This table lists the lattice parameter c, density, lattice parameter b and Fermi velocity of 9 crystals of space group Fmmm. All values were calculated with PBEsol in the unnamed plane-wave code.

| crystal | c (Å) | density (g/cm³) | b (Å) | mean Fermi velocity (×10⁵ m/s) |
|---|---|---|---|---|
| TaW2 | 13.4942 | 18.727 | 4.5305 | 8.0 |
| NbW2 | 13.5545 | 15.741 | 4.5080 | 8.3 |
| TiW2 | 13.3438 | 14.674 | 4.4911 | 4.6 |
| AlW2 | 13.0519 | 14.236 | 4.4763 | 5.6 |
| WMo2 | 13.2962 | 13.461 | 4.4451 | 7.4 |
| TaMo2 | 13.3368 | 12.884 | 4.5432 | 7.8 |
| Fe2Co | 11.8879 | 8.606 | 3.9726 | 3.6 |
| Nb2F | 13.1226 | 7.298 | 4.2774 | 5.2 |
| V2F | 11.8693 | 5.602 | 3.9170 | 3.0 |

Of the crystals listed, NbW2 has the highest Fermi velocity (8.3 ×10⁵ m/s) and V2F the lowest (3.0 ×10⁵ m/s). Across the table, a higher Fermi velocity tends to go with a larger lattice parameter c.

AlW2 and TiW2 are an example where the tendency fails: the Fermi velocity of AlW2 is higher (5.6 ×10⁵ m/s against 4.6 ×10⁵ m/s), and still its lattice parameter c, 13.0519 Å, is smaller than the 13.3438 Å found for TiW2. On average, the Fermi velocity is 6.8 ×10⁵ m/s for the 5 crystals that contain tungsten, and 4.9 ×10⁵ m/s for the rest.